### Computed elastic constant C44, bulk modulus, Poisson's ratio and Young's modulus, crystals that contain antimony

For 6 crystals that contain antimony, elastic constant C44, bulk modulus, Poisson's ratio and Young's modulus were calculated with r2SCAN+D4, using VASP 6.6.1. The results are collected below.

| crystal | structure | C44 (GPa) | bulk modulus (GPa) | Poisson's ratio | Young's modulus (GPa) |
|---|---|---|---|---|---|
| BiSbTe2S | R3m | 19.8 | 32.6 | 0.307 | 37.77 |
| CsCdSb | P4/nmm | 5.5 | 20.7 | 0.295 | 25.48 |
| KCdSb | P4/nmm | 10.2 | 26.5 | 0.276 | 35.72 |
| GaAlSb2 | P3m1 | 26.5 | 56.4 | 0.256 | 82.42 |
| GaSb | zinc blende | 39.2 | 54.1 | 0.254 | 79.85 |
| LaSb | rock salt | 22.0 | 56.4 | 0.253 | 83.68 |

Young's modulus and bulk modulus mostly change together, with higher Young's moduli going along with higher bulk moduli.